# Point defects in crystals that contain aluminium: calculated change in volume per atom and distance to the site's neighbours

Calculations with CHGNet 0.3.0 in the chgnet package provided the change in volume per atom and distance to the site's neighbours of 17 point defects in crystals that contain aluminium, which are listed in the table below.

| crystal | crystal structure | defect | change in volume (%) | mean distance to neighbours (Å) |
|---|---|---|---|---|
| Al3BAs4 | R3m | Zn-doped, cell of 32 atoms | -0.3 | 2.4466 |
| AlIn3As4 | P-43m | Ge-doped, cell of 32 atoms | -0.2 | 2.5939 |
| AlAs | zinc blende | Ir-doped, cell of 54 atoms | 0.0 | 2.4369 |
| YAl2InN4 | P3m1 | Ge-doped, +3% biaxial strain in the (0001) plane, cell of 32 atoms | 0.1 | 1.9948 |
| Al5InSb6 | Pm | Ge-doped, cell of 24 atoms | 0.2 | 2.6731 |
| AlCo | CsCl type | 12.5% Ni | 0.2 | 2.4852 |
| AlGaS3 | C2/m | 25% Ge | 0.5 | 2.3455 |
| AlGa2B2N5 | Imm2 | C-doped, cell of 50 atoms | 0.7 | 1.6243 |
| Sc4AlInN6 | C2/m | Zr-doped, cell of 24 atoms | 1.1 | 2.2442 |
| Al4CO4 | Cmc2_1 | 6.25% S | 1.3 | 2.2636 |
| Al2O3 | R-3c | Ir-doped, cell of 40 atoms | 1.9 | 2.0669 |
| MgAlInO4 | Imma | Ge-doped, cell of 28 atoms | 2.1 | 2.0181 |
| Sc2AlN3 | Immm | 16.7% C | 2.7 | 2.2000 |
| Al4Ni3 | C2/m | 16.7% Pd | 3.2 | 2.7106 |
| Sc4AlN5 | R-3m | Pb-doped, cell of 40 atoms | 3.5 | 2.2769 |
| LaAl3Pd2 | P6/mmm | 16.7% In | 3.6 | 2.8656 |
| GaAl3N4 | P-43m | 25% C | 5.0 | 1.9645 |

The change in volume per atom and the distance to the site's neighbours show no clear relation in this table.